This page collects calculated maximum atomic spin moment and density of states near the Fermi level for 15 point defects in crystals that contain niobium. The calculations used r2SCAN in the unnamed plane-wave code.

```
crystal     crystal structure                                                              defect  max. spin moment of an atom (μB)  DOS within 0.4 eV of the Fermi level (states/eV per atom)
Hf3NbCo8                  R3m  Co-on-Hf antisite (next to 12 Co, 3 Hf and 1 Nb), cell of 36 atoms                              1.73                                                      0.943
NbCo4Pt                 F-43m                                        Pt vacancy, cell of 23 atoms                              1.82                                                      0.890
Nb2Co9W                   R3m                          Nb vacancy (site 2 of 2), cell of 35 atoms                              1.48                                                      0.687
TaNb2Co8Ni               Pmm2                                                            12.5% Mn                              2.75                                                      0.582
NbNiGe2                P4/nmm                                   Ni interstitial, cell of 33 atoms                              0.44                                                      0.475
Ti3NbAl2N2               P3m1                                          Mn-doped, cell of 32 atoms                              3.46                                                      0.415
NbAu2                  P6/mmm                                           V-doped, cell of 27 atoms                              2.29                                                      0.401
TaNbC2                   R-3m                                          Mn-doped, cell of 28 atoms                              3.30                                                      0.344
Nb4VSe8              P6_3/mmc                                           S-doped, cell of 26 atoms                              1.92                                                      0.341
NbAlCo2               Heusler                                 Al-on-Nb antisite, cell of 32 atoms                              1.17                                                      0.297
TiNbSi4                  F222                                          Mn-doped, cell of 36 atoms                              2.83                                                      0.284
NbVO4                  I4_1md                                                               25% W                              1.61                                                      0.239
NbV3O8                   Cmmm                                    O interstitial, cell of 25 atoms                              1.26                                                      0.196
Sr2TiNbO6              P4/mmm                                          Mn-doped, cell of 40 atoms                              4.01                                                      0.180
Li2NbOsO6                 R-3                                          Ta-doped, cell of 40 atoms                              1.33                                                      0.093
```

The maximum atomic spin moment does not follow the density of states near the Fermi level in any obvious way. The mean maximum atomic spin moment is 3.43 μB for the 3 crystals that contain titanium. It is 1.76 μB for all other entries. Mn-doped Sr2TiNbO6 has the largest maximum atomic spin moment here (4.01 μB). The Ni interstitial in NbNiGe2 has the smallest (0.44 μB).